For 10 crystals that contain oxygen we calculated the formation energy, band gap on the k-point mesh and volume per atom with PBE+U in VASP 6.6.1, and the table collects those values. Gaps under 0.1 eV are given as zero.

| crystal | formation energy (eV/atom) | gap on the k-point mesh (eV) | volume per atom (Å³) |
|---|---|---|---|
| Cr2InMo4O17 (P-3m1) | −1.860 | 0.2 | 15.5 |
| Co2Hg2OF6 (I4_1/amd) | −1.904 | 0.0 | 13.6 |
| NaLiMn4O8 (Pmmn) | −1.985 | 0.4 | 12.1 |
| BaInCoO4 (P2_12_12_1) | −2.004 | 1.6 | 17.6 |
| K2VZnO4 (Cmc2_1) | −2.083 | 1.4 | 17.7 |
| Li6TiFe5O12 (C2) | −2.137 | 1.9 | 9.8 |
| HfV4Pb5O15 (Pmm2) | −2.282 | 1.7 | 14.6 |
| Rb2NaVO4 (P2_1/m) | −2.308 | 4.0 | 18.8 |
| BaV2Cd2O8 (R-3) | −2.328 | 3.1 | 14.7 |
| K2VOF5 (C2/c) | −2.982 | 3.3 | 17.5 |

For band gap on the k-point mesh, the two ends are Rb2NaVO4 at 4.0 eV and Co2Hg2OF6 at 0.0 eV. There's a tendency here in the other direction. Where the band gap on the k-point mesh is larger, the formation energy is usually lower. If you compare Cr2InMo4O17 with Co2Hg2OF6, it goes against the trend. Cr2InMo4O17 has the larger band gap on the k-point mesh (0.2 eV against 0.0 eV), and still its formation energy (−1.860 eV/atom) is higher than that of Co2Hg2OF6 (−1.904 eV/atom).